Calculated densities of states near the Fermi level of crystals that contain boron

Below are densities of states near the Fermi level for 8 crystals that contain boron. These are calculated values, obtained with PBE in Quantum ESPRESSO. Before these calculations, all structures had been relaxed with PBEsol. The mean atomic mass needs no calculation. It is fixed by the formula.

\begin{tabular}{lrr}
\hline
crystal & DOS within 0.2 eV of the Fermi level (states/eV per atom) & mean atomic mass (u) \\
\hline
YNi2GeB2 (I4/mmm) & 0.34 & 50 \\
NiW2B2 (Immm) & 0.30 & 90 \\
Nb2B (CdI2 type) & 0.66 & 66 \\
In2W2BC (Amm2) & 0.47 & 103 \\
In2BAs3 (P3m1) & 0.07 & 78 \\
GaB3As2N2 (R3m) & 0.04 & 35 \\
NaInB2C2 (P-3m1) & 0.23 & 31 \\
MnB (Pnma) & 0.51 & 33 \\
\hline
\end{tabular}

Knowing the mean atomic mass of a crystal here says little about its density of states near the Fermi level. Calculations of this kind do not show whether all of these crystals can be made. Some exist only on paper.